**Crystals that contain lanthanum: calculated density and volume per atom**

We calculated the density and volume per atom of 11 crystals that contain lanthanum using MACE-MPA-0 as implemented in MACE 0.3.16, and the results are collected in the following table. The mean atomic mass is not a calculated result but follows directly from the chemical formula.

| crystal | mean atomic mass (u) | density (g/cm³) | volume per atom (Å³) |
|---|---|---|---|
| LaRh2Si2 (I4/mmm) | 80.2 | 7.473 | 17.81 |
| LaIn2BiO6 (R32) | 67.4 | 7.781 | 14.37 |
| RbLaSn2O6 (I-42m) | 55.8 | 6.653 | 13.92 |
| LaC2 (I4/mmm) | 54.3 | 5.254 | 17.16 |
| LaScN2 (P4/mmm) | 53.0 | 5.670 | 15.51 |
| NaLaO2 (R-3m) | 48.5 | 4.860 | 16.56 |
| La2VCrO6 (R-3) | 47.7 | 6.410 | 12.35 |
| KLaRu2O6 (I-42m) | 47.6 | 6.333 | 12.48 |
| La3LuAl4O12 (Im-3m) | 44.6 | 6.858 | 10.79 |
| NaCa2LaTi4O12 (P-42m) | 31.3 | 4.453 | 11.66 |
| LaSnB12 (P4/mmm) | 27.7 | 4.417 | 10.40 |

The volume per atom is largest for LaRh2Si2 (17.81 Å³) and smallest for LaSnB12 (10.40 Å³). A larger volume per atom is mostly found in crystals whose mean atomic mass is also higher. For RbLaSn2O6 and NaLaO2 the tendency does not hold. With 55.8 u, the mean atomic mass of RbLaSn2O6 is higher than the 48.5 u of NaLaO2, yet its volume per atom, 13.92 Å³, is smaller than 16.56 Å³.